Below are the minimum direct gaps of 16 crystals that contain gallium. They were calculated, not measured. The method was HSE06, and the program was VASP. The geometries come from a prior relaxation with r2SCAN. The mean atomic mass is not a result of the calculations. It follows from the formula.

```
crystal      structure  mean atomic mass (u)  minimum direct gap (eV)
ScGaO3            Pnma                  32.5                    6.153
GaCuO2            R-3m                  41.3                    3.864
GaSbO4            C2/m                  42.6                    3.334
ZnAlGaSe4          I-4                  68.3                    3.005
AlGa2N3           Immm                  34.7                    2.781
AlGa2Ag3O6        C2/m                  48.8                    2.498
AlGa2InP4        P-4m2                  50.6                    2.176
Ga2InN3             R3                  49.4                    1.982
YGaIn2N4            Pm                  55.5                    1.740
Ga2CuPS2         I-4m2                  49.7                    1.641
GaInAg2S4        I-42m                  66.1                    1.558
AlGaSbAs    I2_12_12_1                  73.3                    1.503
GaSb3N4           P3m1                  61.4                    1.319
Ga3SbAsP            Cm                  72.8                    1.181
Al2GaInSb4          Cm                  90.7                    1.156
AlGa2Sb3          P3m1                  88.6                    0.960
```

The minimum direct gap and the mean atomic mass tend to move in opposite directions. This holds for most entries. Compare ZnAlGaSe4 with Ga2CuPS2. ZnAlGaSe4 has the larger minimum direct gap of the two, 3.005 eV against 1.641 eV. Its mean atomic mass is still higher, 68.3 u against 49.7 u. This pair is an exception.

The minimum direct gap ranges from 0.960 eV for AlGa2Sb3 to 6.153 eV for ScGaO3. Taken together, the 4 crystals that contain oxygen average 3.962 eV in minimum direct gap. The remaining crystals average 1.750 eV.